Computed density of states near the Fermi level, surface energy and work function for films with (001) faces

We calculated the density of states near the Fermi level, surface energy and work function of 12 films with (001) faces with PBEsol, using VASP, and collect the results here.

```
crystal       crystal structure    film  DOS within 0.2 eV of the Fermi level (states/eV per atom)  surface energy (J/m²)  work function (eV)
ReSi(001)                 P2_13   4.8 Å                                                      0.685                  2.218                 4.9
MgPb(001)                  Pmma  21.4 Å                                                      0.421                  0.457                 3.9
NiSbS(001)                P2_13  11.7 Å                                                      0.431                  0.635                 4.7
Nb(001)                     bcc   4.9 Å                                                      0.922                  2.473                 3.7
LaS(001)              rock salt  14.5 Å                                                      0.440                  0.658                 2.3
CoP(001)                   Pnma   8.2 Å                                                      0.364                  1.815                 5.1
NbB(001)                   Cmcm   6.3 Å                                                      0.344                  3.590                 3.6
HfSi(001)                  Pnma   5.2 Å                                                      0.922                  2.568                 4.2
Ti(001)                     fcc   6.1 Å                                                      2.249                  1.806                 4.1
NbV2Si6(001)               C222  12.8 Å                                                      0.655                  2.453                 4.3
Zr(001)                     fcc  11.2 Å                                                      1.796                  1.579                 3.9
WMo2(001)                I4/mmm   9.4 Å                                                      0.959                  3.550                 4.0
```

We see no clear trend linking the density of states near the Fermi level to the surface energy in this set. The surface energy is highest for NbB(001), with 3.590 J/m², and lowest for MgPb(001), with 0.457 J/m².